I run PBE+D3 calculations in CP2K 2026.2 for 8 point defects in crystals that contain antimony, and the table shows the resulting distance to the site's neighbours and change in volume per atom.

| crystal | crystal structure | defect | mean distance to neighbours (Å) | change in volume (%) |
|---|---|---|---|---|
| Sb2S3 | R-3m | As-doped, −0.5% biaxial strain in the (0001) plane, cell of 35 atoms | 2.859 | -0.5 |
| BiSbTe2Se | P2_1/m | 25% As | 2.814 | -6.6 |
| Al2In2Sb2AsP | Pmm2 | 12.5% Sn | 2.781 | 2.1 |
| Al3SbAs2 | P3m1 | Te-doped, cell of 24 atoms | 2.713 | 0.4 |
| GaInSbAs | Pmm2 | 12.5% Cd, −1.5% biaxial strain in the (001) plane | 2.709 | 0.6 |
| Al2GaIn3Sb3As3 | Cm | 16.7% Ge | 2.623 | -1.1 |
| AlGa3In2SbAs5 | Cm | Ge-doped, cell of 36 atoms | 2.573 | -0.6 |
| AlGa2Sb2As | Imm2 | Si-doped, cell of 30 atoms | 2.417 | -2.0 |

The distance to the site's neighbours tells you little about the change in volume per atom here. The two show no clear link in this table. BiSbTe2Se with 25% As has the smallest change in volume per atom, -6.6 %, and Al2In2Sb2AsP with 12.5% Sn the largest, 2.1 %. Averaged over the crystals that contain indium, 4 in all, the change in volume per atom is 0.2 %. For the rest it is -2.2 %.